Calculated minimum direct gap and volume per atom for crystals of space group R3m that contain phosphorus

For 9 crystals of space group R3m that contain phosphorus, we calculated the minimum direct gap and volume per atom with r2SCAN+D4 in the unnamed code, and the results are listed in the table.

| crystal | minimum direct gap (eV) | volume per atom (Å³) |
|---|---|---|
| In7As6P | 0.233 | 27.8 |
| In5As2P3 | 0.607 | 26.6 |
| AlIn3As2P2 | 0.976 | 25.4 |
| Ga7As6P | 1.182 | 22.1 |
| Ga2AsP | 1.530 | 21.2 |
| AlGa3As2P2 | 1.629 | 21.3 |
| Al4GaAsP4 | 2.313 | 20.7 |
| GaAlP2 | 2.345 | 20.2 |
| Al2AsP | 2.620 | 21.5 |

If we sort the table by volume per atom, In7As6P comes out on top with 27.8 Å³ and GaAlP2 at the bottom with 20.2 Å³. In most cases, going to a crystal with a larger volume per atom brings a smaller minimum direct gap. Al2AsP and Ga2AsP run against this: Al2AsP has the larger volume per atom (21.5 Å³ against 21.2 Å³), yet its minimum direct gap is larger (2.620 eV against 1.530 eV).